## The surface energy and mean nearest-neighbour distance of films that contain germanium

This table contains the surface energy and mean nearest-neighbour distance of 15 films that contain germanium. All values were obtained from calculations with PET-OMat-S in UPET.

| crystal | crystal structure | film | surface energy (J/m²) | mean nearest-neighbour distance (Å) |
|---|---|---|---|---|
| WMoSi2Ge2(010) | Cm | 9.8 Å | 2.1 | 2.6057 |
| Re2SiGe(100) | P2_1 | 9.7 Å | 1.7 | 2.4762 |
| Mn2RuGe(100) | Ama2 | 6.1 Å | 1.7 | 2.5112 |
| SiGeSnN4(010) | P2_1/m | 6.3 Å | 1.7 | 1.7713 |
| Si6Ge2SnC3(010) | Cm | 5.4 Å | 1.3 | 2.0062 |
| TiGe2O6(001) | C2/c | 10.5 Å | 1.1 | 1.7857 |
| ScVGe2(100) | Pmn2_1 | 5.6 Å | 1.1 | 2.5582 |
| Si2Ge2SnC(11-20) | P3m1 | 7.6 Å | 1.0 | 2.1821 |
| NiPdGe2(100) | Pmn2_1 | 5.3 Å | 1.0 | 2.3939 |
| NaGeN(11-20) | P6_3mc | 6.2 Å | 0.7 | 2.0351 |
| Si3Ge4Sn2C(010) | Imm2 | 4.0 Å | 0.7 | 2.4163 |
| SrGe2(11-20) | CdI2 type | 12.5 Å | 0.6 | 2.7850 |
| ZrGeTe4(110) | Cmc2_1 | 11.5 Å | 0.5 | 2.7521 |
| Zn3Ge(100) | I4/mmm | 8.1 Å | 0.4 | 2.5584 |
| Cu2GeS3(010) | Imm2 | 22.1 Å | 0.3 | 2.2495 |

The surface energy ranges from 0.3 J/m² for Cu2GeS3(010) to 2.1 J/m² for WMoSi2Ge2(010). For the crystals considered here, the mean nearest-neighbour distance and the surface energy vary largely independently of each other. Among the 6 crystals that contain silicon, the surface energy averages 1.4 J/m², whereas the remaining crystals average 0.8 J/m².